This entry collects the mean nearest-neighbour distance, band gap and density of 15 crystals that contain nitrogen. All values come from r2SCAN+rVV10 calculations run in the unnamed code. Calculations of this kind do not show whether all of these crystals can actually be made, and some of them exist only on paper.

| crystal | structure | mean nearest-neighbour distance (Å) | band gap (eV) | density (g/cm³) |
|---|---|---|---|---|
| ThLi2N2 | P-3 | 2.1003 | 2.6 | 7.0 |
| HfBrN | Pmmn | 2.3258 | 2.5 | 7.2 |
| Sc2Ga5InN8 | P-42m | 1.9867 | 2.4 | 5.5 |
| YSc2Al3N6 | Cm | 2.0131 | 1.4 | 4.4 |
| ZrPbN2 | P3m1 | 2.1304 | 1.2 | 6.8 |
| ScInN2 | P4/mmm | 2.2798 | 1.0 | 6.5 |
| K2HN | R3m | 1.7820 | 0.9 | 1.9 |
| AlIn2N3 | P3m1 | 2.0126 | 0.6 | 6.0 |
| AlGa3PN3 | Cm | 2.0043 | 0.4 | 4.9 |
| In3BN4 | P3m1 | 1.9289 | 0.4 | 6.5 |
| TaRuN | P4/nmm | 2.1304 | 0.0 | 13.8 |
| HfNbMo2N4 | P3m1 | 2.1653 | 0.0 | 10.3 |
| B2AsN | P-6m2 | 1.7495 | 0.0 | 3.4 |
| B2SbN | P-6m2 | 1.9217 | 0.0 | 4.2 |
| Ga2B4AsN5 | Cm | 1.5646 | 0.0 | 3.6 |

Of the crystals in the table, HfBrN has the largest mean nearest-neighbour distance, at 2.3258 Å, and Ga2B4AsN5 has the smallest, at 1.5646 Å. As a rule, though with exceptions, a crystal whose mean nearest-neighbour distance is larger also has a higher density. Among the crystals that break the pattern are YSc2Al3N6 and In3BN4, where a larger mean nearest-neighbour distance for YSc2Al3N6 (2.0131 Å against 1.9289 Å) goes with a lower density (4.4 g/cm³ against 6.5 g/cm³). ScInN2 and ThLi2N2 likewise run against the tendency, since ScInN2 combines the larger mean nearest-neighbour distance of the two, 2.2798 Å versus 2.1003 Å, with a density of 6.5 g/cm³ that is lower than the 7.0 g/cm³ found for ThLi2N2.